## Data brief: volume per atom, formation energy and density of crystals of space group P4/mmm

Calculations with PET-OMAD-S in UPET 0.3.1 gave the volume per atom, formation energy and density of 15 crystals of space group P4/mmm, which are listed in the table. The mean atomic mass in the table was not a calculated result but followed from the formula.

```
crystal,volume per atom (Å³),formation energy (eV/atom),mean atomic mass (u),density (g/cm³)
CsPbI2Cl,43.976,-1.2562,125.9,4.75
Cs2YAgI6,43.107,-1.3334,122.4,4.72
CsPbBr2Cl,38.764,-1.4392,107.1,4.59
SnPbTe2,32.317,-0.3302,145.3,7.46
LaSc2S4I,29.951,-1.7271,60.5,3.35
Na5ICl4,25.112,-1.5601,38.4,2.54
Y6AlPbC2,22.788,-0.5709,79.2,5.77
AgSe3,21.816,0.1192,86.2,6.56
RbZn4As3,21.734,-0.2678,71.5,5.46
Zr3Pd5,17.120,-0.7520,100.7,9.77
NbAg,16.801,0.2333,100.4,9.92
Ti3Al5,15.604,-0.3941,34.8,3.70
TaRu,15.458,-0.3061,141.0,15.15
ZnCu,12.300,-0.1108,64.5,8.70
ScGaN2,10.438,-1.0551,35.7,5.67
```

Crystals with a higher formation energy mostly had a higher density as well. RbZn4As3 and Zr3Pd5 went against this tendency. RbZn4As3 had the higher formation energy (−0.2678 eV/atom against −0.7520 eV/atom), yet its density (5.46 g/cm³) was lower than that of Zr3Pd5 (9.77 g/cm³). Of all entries, TaRu gave the highest density (15.15 g/cm³) and Na5ICl4 the lowest (2.54 g/cm³).